Computed maximum shift of a host atom and defect formation energy of selected point defects in crystals that contain selenium

This table collects calculated maximum shift of a host atom and defect formation energy for 11 point defects in crystals that contain selenium. All values come from PET-MAD-S 1.6+D3(BJ) calculations carried out in UPET.

| crystal | crystal structure | defect | max. shift of a host atom (Å) | defect formation energy (eV) |
|---|---|---|---|---|
| W2Se3S | Pmn2_1 | S-on-W antisite (next to 6 Se), cell of 24 atoms | 0.16 | 4.4 |
| W3MoSe7S | P3m1 | Se vacancy (site 4 of 7), cell of 35 atoms | 0.05 | 3.4 |
| BaCu2Se2 | I4/mmm | Cu-on-Se antisite, cell of 25 atoms | 0.19 | 3.4 |
| BiSb3Te5Se | R3m | Sb vacancy (site 2 of 3), cell of 29 atoms | 0.17 | 1.8 |
| Ga4Te2SeS | P3m1 | H interstitial, cell of 33 atoms | 0.67 | 1.1 |
| Sb4Te3Se3 | P-1 | H interstitial, cell of 31 atoms | 0.32 | 0.8 |
| Mo4Se3S5 | Pm | H interstitial, cell of 25 atoms | 0.02 | 0.5 |
| Al4SeS3 | P3m1 | Se interstitial, cell of 33 atoms | 0.86 | −0.2 |
| Sn2SeS3 | Imm2 | S-on-Se antisite, cell of 24 atoms | 0.02 | −0.3 |
| Mo3Se2S4 | – | S-on-Se antisite, sheet, cell of 36 atoms | 0.05 | −0.4 |
| Bi2Se3 | Pnma | F interstitial, cell of 41 atoms | 0.32 | −2.8 |

The 3 crystals that contain molybdenum have a mean maximum shift of a host atom of 0.04 Å, against 0.34 Å for the others. Sorting the crystals by maximum shift of a host atom leaves the defect formation energy without any clear pattern. Only neutral defects are treated, and the energies refer to atoms exchanged with the pure elements.